Here are 6 crystals of space group P4/mmm with their density and c-axis Drude plasma energy, all calculated with PBE in VASP 6.6.1.

| crystal | density (g/cm³) | c-axis Drude plasma energy (eV) |
|---|---|---|
| LiAs | 4.2 | 4.5 |
| LaSnPb2 | 9.3 | 6.3 |
| CaCuS2 | 3.4 | 0.6 |
| RhRu | 12.2 | 9.2 |
| ZrHfGe2 | 8.5 | 2.6 |
| TiAl2Co | 4.8 | 4.5 |

The density is highest for RhRu, at 12.2 g/cm³, and lowest for CaCuS2, at 3.4 g/cm³. The c-axis Drude plasma energy and the density mostly go together. A higher c-axis Drude plasma energy usually comes with a higher density. Against this tendency, LiAs has a higher c-axis Drude plasma energy than ZrHfGe2 (4.5 eV against 2.6 eV) and yet a lower density (4.2 g/cm³ against 8.5 g/cm³).